Calculated values of gap between filled and empty levels and maximum atomic spin moment are tabulated for 12 point defects in crystals that contain hafnium. The method is LAK and the program VASP. The geometries used here come from relaxations with r2SCAN.

| crystal | crystal structure | defect | gap between filled and empty levels (eV) | max. spin moment of an atom (μB) |
|---|---|---|---|---|
| HfCoBi | half-Heusler | Fe-doped, cell of 24 atoms | 0.000 | 1.9 |
| Hf2Si3C5 | R3m | Ta-doped, cell of 30 atoms | 0.000 | 0.2 |
| Hf3Si3N8 | C2 | In-doped, cell of 28 atoms | 0.000 | 0.2 |
| ZrHf2TiO8 | P-42m | Hf vacancy, cell of 23 atoms | 0.000 | 0.6 |
| Hf2SN2 | P-3m1 | V-doped, cell of 30 atoms | 0.000 | 1.1 |
| ZrHf2GeO8 | I-42m | F interstitial, cell of 25 atoms | 0.019 | 0.2 |
| Hf2CN4 | P-3m1 | Bi-doped, cell of 28 atoms | 0.170 | 0.1 |
| HfTiS4 | Pc | Cl-doped, cell of 24 atoms | 0.191 | 0.8 |
| HfSiC2 | P3m1 | As-doped, cell of 32 atoms | 0.270 | 0.2 |
| ZrHfTiGeO8 | I-4 | Cu interstitial, cell of 25 atoms | 0.324 | 0.8 |
| Zr2HfTiO8 | I-42m | Cl-doped, cell of 24 atoms | 0.346 | 0.9 |
| HfO2 | P4_2/nmc | Hf vacancy, cell of 23 atoms | 1.188 | 0.7 |

In this table the maximum atomic spin moment and the gap between filled and empty levels show no clear relation.